# Table of mean nearest-neighbour distance, density and formation energy for crystals that contain iridium

The table lists the mean nearest-neighbour distance, density and formation energy of 9 crystals that contain iridium, calculated with HSE06 in the unnamed code. The mean atomic mass is obtained from the formula alone and is not an outcome of the calculations.

```
crystal    structure  mean nearest-neighbour distance (Å)  density (g/cm³)  formation energy (eV/atom)  mean atomic mass (u)
Ir3Ru3W2       P-6m2                                 2.68             18.5                       -0.36                155.94
Ta2Pd5Ir5       P2/c                                 2.69             17.3                       -0.43                154.59
V3Ir4W          Imm2                                 2.49             16.6                       -0.58                138.19
HfMnIrGe       F-43m                                 2.67             14.1                       -0.28                124.57
IrGe            C2/m                                 2.49             13.9                       -0.34                132.43
In3Ir2         P-3m1                                 2.73             12.5                       -0.24                145.78
PdIrGe2       P2_1/c                                 2.46             11.8                       -0.56                110.97
NiIrGe2       Pmc2_1                                 2.38             11.5                       -0.41                 99.04
IrRuO4          Cmmm                                 1.93              9.6                       -0.88                 59.55
```

No crystal in the table exceeds the mean nearest-neighbour distance of In3Ir2, which is 2.73 Å, and none falls below that of IrRuO4, which is 1.93 Å. As a rule, a higher mean atomic mass goes with a larger mean nearest-neighbour distance, though not in every case. Ir3Ru3W2 and In3Ir2 run against this tendency. Although the mean atomic mass of Ir3Ru3W2 is higher, 155.94 u as against 145.78 u, its mean nearest-neighbour distance (2.68 Å) is smaller than that of In3Ir2 (2.73 Å).